Here I report calculated maximum shift of a host atom and density of states near the Fermi level for 13 point defects in crystals that contain titanium. All values come from LDA calculations carried out in the unnamed code.

| crystal | crystal structure | defect | max. shift of a host atom (Å) | DOS within 0.4 eV of the Fermi level (states/eV per atom) |
|---|---|---|---|---|
| Ti5Al2C3 | R-3m | Al-on-Ti antisite (site 3 of 3), cell of 40 atoms | 0.03 | 0.352 |
| TiNi5 | F-43m | Ti vacancy, cell of 23 atoms | 0.06 | 1.342 |
| Ti4Co7Ge6 | Im-3m | Ti-on-Co antisite (6-fold site), cell of 34 atoms | 0.08 | 0.640 |
| Zr3HfTiN5 | R3m | N vacancy (site 2 of 5), cell of 39 atoms | 0.10 | 0.341 |
| Ti4VCrC4 | C2/m | C vacancy (next to 1 Cr, 3 Ti and 2 V), cell of 29 atoms | 0.12 | 0.639 |
| Ti2InAg | P4mm | Ag-on-In antisite, cell of 32 atoms | 0.15 | 0.871 |
| Sr2TiNbO6 | P4/mmm | O vacancy (next to 2 Nb), cell of 29 atoms | 0.17 | 0.268 |
| TiGe2 | Fddd | Ge vacancy, cell of 35 atoms | 0.21 | 0.463 |
| Ti2NbWO8 | Pm | O vacancy (site 3 of 8), cell of 23 atoms | 0.22 | 0.487 |
| TiVO4 | Cmmm | B interstitial, cell of 25 atoms | 0.34 | 0.452 |
| Ti2NbVO8 | Cmm2 | O vacancy (site 2 of 4), cell of 23 atoms | 0.43 | 0.473 |
| TiIrO4 | Cmmm | O vacancy (next to 1 Ir and 2 Ti), cell of 23 atoms | 0.48 | 0.427 |
| TiAg | P4/nmm | Ti interstitial, cell of 33 atoms | 0.56 | 0.633 |

Of all entries, the Ti interstitial in TiAg has the largest maximum shift of a host atom (0.56 Å) and the Al-on-Ti antisite in Ti5Al2C3 the smallest (0.03 Å). The density of states near the Fermi level does not follow the maximum shift of a host atom in any clear way here. I find a mean maximum shift of a host atom of 0.33 Å for the 5 crystals that contain oxygen, and of 0.16 Å for all others.